Calculated net spin moments per atom of crystals that contain oxygen

Below are the net spin moments per atom of 18 crystals that contain oxygen. These were computed, not measured. We used r2SCAN as run in VASP 6.6.1. The geometries came from an earlier relaxation with PBE+U. We did not calculate the mean atomic mass. We read it off the chemical formula.

```
crystal      structure  mean atomic mass (u)  net moment per atom (μB)
Mn3OF5            C2/m                  30.6                      1.56
Fe4W2O9          P-3c1                  49.0                      0.93
Li4Cr3BiO8        R-3m                  32.5                      0.56
FeNi4W3O16          C2                  45.8                      0.50
KCoSbO4            R-3                  40.5                      0.43
ZnFeC2O6           P-1                  24.1                      0.40
BaMn2As2O10       Fddd                  37.1                      0.40
LaMnW2O8           P-1                  57.5                      0.33
K2VZnO4         Cmc2_1                  32.3                      0.12
YNiSn2O7          Cmme                  45.2                      0.09
Mg3VB2O8        Pmc2_1                  19.5                      0.07
SrInCo4O7       Cmc2_1                  42.3                      0.06
V2NiPb2O8       P2_1/m                  54.1                      0.00
RbTa2FeO7       Pmc2_1                  55.9                      0.00
V6SnPb2O18         R3m                  41.7                      0.00
Li2Mn3BiO8        R-3m                  36.8                      0.00
CaLiVO4           Cmcm                  23.1                      0.00
Li2Fe3SbO8          Cc                  30.8                      0.00
```

No clear pattern connected mean atomic mass with net spin moment per atom among these crystals. These calculations did not show whether every crystal here can be made. Some exist only on paper.